Worked example: the volume per atom, formation energy and band gap of crystals of space group Cm that contain tin

We begin with a table of 10 crystals of space group Cm that contain tin. It shows the volume per atom, formation energy and band gap of each crystal, calculated in VASP 6.6.1 with r2SCAN+rVV10.

| crystal | volume per atom (Å³) | formation energy (eV/atom) | band gap (eV) |
|---|---|---|---|
| Sn8TeS7 | 25.9 | −0.50 | 0.8 |
| HfSn2Se3S3 | 24.6 | −0.87 | 0.7 |
| ZrSn2Se3S3 | 24.9 | −0.86 | 0.6 |
| Sc6Sn3Te11Se | 30.5 | −1.08 | 0.5 |
| TiSn2Se2S4 | 23.1 | −0.81 | 0.4 |
| TiSn2Se3S3 | 23.7 | −0.76 | 0.3 |
| Si4GeSn3 | 25.4 | 0.15 | 0.0 |
| In6Sn3Te11Se | 31.1 | −0.36 | 0.0 |
| VSn2Se5S | 24.4 | −0.54 | 0.0 |
| V4GeSn3 | 19.6 | 0.31 | 0.0 |

Broadly speaking, the band gap decreases as the formation energy increases in this set, so that a higher formation energy generally means a smaller band gap. Not every crystal fits this picture. For Sn8TeS7 the formation energy is −0.50 eV/atom, which is higher than the −1.08 eV/atom of Sc6Sn3Te11Se, but for Sc6Sn3Te11Se the band gap is 0.5 eV, and that of Sn8TeS7, 0.8 eV, is larger. The series TiSn2Se3S3 0.3 eV, ZrSn2Se3S3 0.6 eV, HfSn2Se3S3 0.7 eV is instructive. Only one element changes, moving down a group of the periodic table, and the band gap rises at every step.